Lattice parameter a and density of crystals of space group P1 that contain carbon

The table below lists the lattice parameter a and density of 6 crystals of space group P1 that contain carbon, all calculated with PET-MAD-S 1.6 in UPET.

```
crystal     a (Å)  density (g/cm³)
Ta2NbW3C5    5.34           14.204
ZrHf3SiCN2   5.77           10.200
Si6Ge3Sn2C   6.72            4.253
Si8GeSnC10   5.45            4.038
Si10Ge5C     6.57            3.512
Si5C7        4.62            3.341
```

For lattice parameter a, the extremes are Si6Ge3Sn2C (6.72 Å), with the largest value, and Si5C7 (4.62 Å), with the smallest value. For these crystals, lattice parameter a and density do not follow each other in any clear way. Of the crystals listed, 3 contain germanium. Their mean lattice parameter a is 6.25 Å, while the others have a mean of 5.24 Å.